**Volume per atom and maximum zone-centre phonon frequency without LO shift of crystals of space group P3m1**

For 7 crystals of space group P3m1, the volume per atom and maximum zone-centre phonon frequency without LO shift given below were obtained from PBE calculations carried out in VASP.

```
crystal    volume per atom (Å³)  max. phonon at Γ, no LO shift (cm⁻¹)
Cd4TeSeS2                29.420                                   271
Mg2ZnTe2S                29.218                                   355
AgSbTeSe                 26.885                                   147
BaGaGeH                  21.666                                  1105
MnZnSO                   16.765                                   428
Al3GaPN3                 12.828                                   717
AlCuO2                   11.444                                   785
```

- The volume per atom ranges from 11.444 Å³ for AlCuO2 to 29.420 Å³ for Cd4TeSeS2.
- Maximum zone-centre phonon frequency without LO shift and volume per atom are negatively correlated in this set: crystals whose maximum zone-centre phonon frequency without LO shift is higher mostly have a smaller volume per atom.
- One exception concerns BaGaGeH and Al3GaPN3. The maximum zone-centre phonon frequency without LO shift is higher for BaGaGeH (1105 cm⁻¹) than for Al3GaPN3 (717 cm⁻¹), whereas the volume per atom is larger for BaGaGeH (21.666 Å³) than for Al3GaPN3 (12.828 Å³).
- The 3 crystals that contain tellurium have a mean volume per atom of 28.508 Å³, compared with 15.676 Å³ for the others.

Not all of these crystals are necessarily makeable, and calculations of this kind do not decide the matter. Some exist only on paper.